### Crystals of space group Cmmm that contain oxygen: minimum direct gaps

The minimum direct gaps of 13 crystals of space group Cmmm that contain oxygen were calculated with HSEsol, using VASP, and are collected in the table. All structures were first relaxed using PBEsol. The mean atomic mass column is obtained from the formula, not from the calculations.

| crystal | minimum direct gap (eV) | mean atomic mass (u) |
|---|---|---|
| NbSbO4 | 0.98 | 46.4 |
| NbBiO4 | 2.20 | 61.0 |
| GeSnO4 | 2.74 | 42.6 |
| TiGeO4 | 2.79 | 30.7 |
| HfSiO4 | 3.46 | 45.1 |
| HfTi3O8 | 3.57 | 37.5 |
| Ba3Ti2SnO9 | 3.84 | 51.4 |
| LaNbO4 | 3.91 | 49.3 |
| SnSiO4 | 3.97 | 35.1 |
| Ta2O5 | 4.06 | 63.1 |
| ZrHf2TiO8 | 4.25 | 52.0 |
| Si3SnO8 | 5.26 | 27.6 |
| Si3GeO8 | 5.75 | 23.7 |

At 5.75 eV, the minimum direct gap of Si3GeO8 is the largest in the table. That of NbSbO4, 0.98 eV, is the smallest. No consistent trend connects the mean atomic mass with the minimum direct gap in the table.